### Densities of states near the Fermi level of crystals of space group Pm that contain nitrogen

For 9 crystals of space group Pm that contain nitrogen we compute the densities of states near the Fermi level with PBEsol, using Quantum ESPRESSO, and collect the results in the table below. Unlike the other columns, the mean atomic mass requires no calculation, since the formula determines it.

```
crystal     DOS within 0.2 eV of the Fermi level (states/eV per atom)  mean atomic mass (u)
TaNbCN                                                          0.591                 74.97
Ta2NbCN2                                                        0.224                 82.47
GaInSbN                                                         0.209                 80.08
In4AsPN2                                                        0.157                 74.15
AlIn3As2N2                                                      0.124                 68.66
Ga3InAs2N2                                                      0.115                 62.73
Ga4AsPN2                                                        0.107                 51.60
Al4AsPN2                                                        0.090                 30.23
Al3InAsN3                                                       0.078                 39.09
```

The density of states near the Fermi level spans a range from 0.078 states/eV per atom for Al3InAsN3 to 0.591 states/eV per atom for TaNbCN. On the whole, the mean atomic mass grows with the density of states near the Fermi level, although the trend admits exceptions. Compare TaNbCN with Ta2NbCN2. The density of states near the Fermi level of TaNbCN is higher (0.591 states/eV per atom against 0.224 states/eV per atom), while its mean atomic mass is lower (74.97 u against 82.47 u). The mean density of states near the Fermi level is 0.112 states/eV per atom among the 6 crystals that contain arsenic and 0.341 states/eV per atom among the others. We see a steady rise in the density of states near the Fermi level when a single element moves down its group: Al4AsPN2 0.090 states/eV per atom, Ga4AsPN2 0.107 states/eV per atom, In4AsPN2 0.157 states/eV per atom.